# Minimum optical phonon frequency, maximum zone-centre phonon frequency without LO shift and density of crystals that contain rhenium

Listed below are 11 crystals that contain rhenium, each with its minimum optical phonon frequency, maximum zone-centre phonon frequency without LO shift and density, all calculated with PET-OMAD-S as implemented in UPET.

```
crystal            min. optical phonon at Γ (cm⁻¹)  max. phonon at Γ, no LO shift (cm⁻¹)  density (g/cm³)
ZrHfRe2Si2 (Amm2)                             83.6                                   464             12.4
ReTeS (F-43m)                                 85.9                                   427              9.1
ReMo2TeO12 (I4mm)                           -268.4                                   977              5.0
PtRe (Pmma)                                   82.7                                   181             21.7
ReO3 (ReO3 type)                             358.3                                   710              7.4
Ta2ReMoP4 (Pmm2)                              92.4                                   425             10.9
AlRe2 (I4/mmm)                               196.6                                   361             15.7
GaRe3 (Pm-3n)                                 62.4                                   236             18.2
TiVRe (Imma)                                 135.2                                   396             10.5
TaVRe (Imma)                                 115.5                                   394             15.1
Re5As4 (I4/m)                                103.7                                   283             13.7
```

The maximum zone-centre phonon frequency without LO shift ranges from 181 cm⁻¹ for PtRe to 977 cm⁻¹ for ReMo2TeO12. In general, the maximum zone-centre phonon frequency without LO shift decreases as the density increases, although the correspondence is not strict. One departure concerns ZrHfRe2Si2 and TiVRe. With a density of 12.4 g/cm³, ZrHfRe2Si2 exceeds TiVRe (10.5 g/cm³), while its maximum zone-centre phonon frequency without LO shift, at 464 cm⁻¹, is higher than that of TiVRe, at 396 cm⁻¹.

By the usual convention, imaginary phonon frequencies appear in the table as negative numbers. Any such entry signals that the structure is unstable in this arrangement. A calculation of this type says nothing about whether a given crystal can be made, and some of those listed here exist only on paper.